## Calculated values of volume per atom and formation energy for crystals of four elements

The table lists the volume per atom and formation energy of 11 crystals of four elements, which we calculate with PBE in VASP 6.6.1. We take the mean atomic mass from the formula, not from the calculations.

```json
[
  {"crystal": "TiNiMo2Ge8", "structure": "Pm", "volume per atom (Å³)": 16.3, "formation energy (eV/atom)": -0.142, "mean atomic mass (u)": 73.3},
  {"crystal": "TaW4Si9Ge", "structure": "I4mm", "volume per atom (Å³)": 14.1, "formation energy (eV/atom)": -0.302, "mean atomic mass (u)": 82.8},
  {"crystal": "FeNiRu2Si8", "structure": "R3m", "volume per atom (Å³)": 14.1, "formation energy (eV/atom)": -0.310, "mean atomic mass (u)": 45.1},
  {"crystal": "Ta3Mn2Co5B5", "structure": "Pmmn", "volume per atom (Å³)": 10.2, "formation energy (eV/atom)": -0.458, "mean atomic mass (u)": 66.8},
  {"crystal": "TaNbVSi6", "structure": "P2", "volume per atom (Å³)": 14.1, "formation energy (eV/atom)": -0.488, "mean atomic mass (u)": 54.8},
  {"crystal": "Zr2FeSe2S2", "structure": "Cm", "volume per atom (Å³)": 21.4, "formation energy (eV/atom)": -1.209, "mean atomic mass (u)": 65.8},
  {"crystal": "Na4Au2SbAs", "structure": "Amm2", "volume per atom (Å³)": 24.8, "formation energy (eV/atom)": -0.478, "mean atomic mass (u)": 85.3},
  {"crystal": "NbW4Si9Ge", "structure": "I4mm", "volume per atom (Å³)": 14.1, "formation energy (eV/atom)": -0.317, "mean atomic mass (u)": 76.9},
  {"crystal": "LiScCoH5", "structure": "P4/nmm", "volume per atom (Å³)": 8.4, "formation energy (eV/atom)": -0.393, "mean atomic mass (u)": 14.5},
  {"crystal": "HfTi2VO8", "structure": "P422", "volume per atom (Å³)": 10.0, "formation energy (eV/atom)": -2.845, "mean atomic mass (u)": 37.8},
  {"crystal": "Tb2Ga2Fe15C3", "structure": "R-3m", "volume per atom (Å³)": 12.4, "formation energy (eV/atom)": -0.131, "mean atomic mass (u)": 60.5}
]
```

HfTi2VO8 gives the lowest formation energy we find in this table, -2.845 eV/atom, while Tb2Ga2Fe15C3 gives the highest formation energy, -0.131 eV/atom. For these crystals, the mean atomic mass tells us little about the formation energy: the two show no clear relation. With PBE, volumes usually come out slightly too large and densities slightly too low.